# Computed values: electron affinity, band gap and mean nearest-neighbour distance of single layers

In this example, GPAW 26.7.0 and PBEsol+D3(BJ) were used to calculate the electron affinity, band gap and mean nearest-neighbour distance for 7 single layers, and the results are collected in the table below.

| crystal | electron affinity (eV) | band gap (eV) | mean nearest-neighbour distance (Å) |
|---|---|---|---|
| Sn3Te2S4 | 5.1 | 0.731 | 2.624 |
| BiSbTeSe2 | 4.6 | 0.908 | 2.862 |
| In2NCl | 4.4 | 1.181 | 2.174 |
| CdI2 | 3.8 | 2.383 | 2.953 |
| Al2NCl | 3.0 | 2.400 | 1.939 |
| CdBr2 | 3.7 | 3.346 | 2.754 |
| BiCl3 | 4.2 | 3.358 | 2.712 |

The largest electron affinity belongs to Sn3Te2S4, at 5.1 eV. At the other end sits Al2NCl, whose electron affinity of 3.0 eV is the smallest in the table. One trend stands out: when the band gap is larger, the electron affinity is in most cases smaller. Not every pair follows it. Compare BiCl3 and Al2NCl: the band gap of BiCl3 is 3.358 eV, that of Al2NCl is 2.400 eV, but for the electron affinity we find 4.2 eV for BiCl3 and 3.0 eV for Al2NCl, so the electron affinity of BiCl3 is larger.